## Band gap and ionisation energy for a set of films that contain silicon

The following values of band gap and ionisation energy were computed for 10 films that contain silicon. All calculations were performed with PBEsol in SIESTA. Before the values were computed, the structures were relaxed with PBE.

```
crystal	crystal structure	film	band gap (eV)	ionisation energy (eV)
Si3Ge(100)	C2	6.8 Å, H-capped	0.576	4.3
SnGeSiC(11-20)	R3m	7.5 Å	0.167	4.5
Si2GeSnC2(010)	Cm	3.5 Å	1.217	4.9
SiC(10-10)	P6_3mc	10.7 Å, H-capped	2.465	5.0
Si2Ge(11-20)	P3m1	3.9 Å, H-capped	2.118	5.0
Si2C(100)	Imm2	9.7 Å	0.470	5.3
Si3N4(0001)	P6_3/m	7.3 Å	1.729	5.7
Al2Ga2SiO8(001)	C2/m	7.5 Å	1.393	6.7
SiGeO4(100)	P-42_1m	4.4 Å	3.602	7.8
SiO2(100)	Pna2_1	5.1 Å	5.806	8.5
```

Of the crystals listed, SiO2(100) has the highest ionisation energy (8.5 eV), while Si3Ge(100) has the lowest ionisation energy (4.3 eV). If the crystals are compared pairwise, the one with the larger band gap mostly also has the higher ionisation energy. An exception to this is found in SiC(10-10) and Al2Ga2SiO8(001). The band gap of SiC(10-10) is larger (2.465 eV against 1.393 eV), yet its ionisation energy is lower, at 5.0 eV compared with 6.7 eV. Averaged over the 3 crystals that contain oxygen, the ionisation energy comes to 7.7 eV, against 5.0 eV for the crystals that do not.